Lattice parameter c, elastic constant C33 and transverse speed of sound of crystals of the WC type

I calculated the lattice parameter c, elastic constant C33 and transverse speed of sound of 12 crystals of the WC type with PET-OMat-S in UPET, and the results are in the table below.

```
crystal   c (Å)  C33 (GPa)  transverse speed of sound (km/s)
WC       2.8510     922.72                              4.15
TaN      2.8898     770.97                              3.84
WN       2.9412     563.05                              2.94
NbP      3.3445     434.11                              4.28
TaAs     3.4860     326.89                              2.89
WSi      3.5870     351.50                              2.56
WGe      3.7798     335.37                              2.42
CoRh     4.1677     312.95                              3.19
CoCu     4.2306     294.88                              2.70
FePd     4.3203     294.68                              2.49
CoAg     4.5784     203.10                              2.13
ErSc     5.3662      89.14                              2.07
```

There is a general tendency for the lattice parameter c to fall as the elastic constant C33 rises, though not in every case. This does not hold for WSi and TaAs. Although WSi has a higher elastic constant C33, 351.50 GPa against 326.89 GPa, its lattice parameter c of 3.5870 Å is larger than the 3.4860 Å of TaAs. WC has the highest elastic constant C33 in the table, 922.72 GPa, and ErSc the lowest, 89.14 GPa. In the series WC 922.72 GPa, WSi 351.50 GPa, WGe 335.37 GPa, only one element changes, moving down a group of the periodic table, and the elastic constant C33 falls at every step.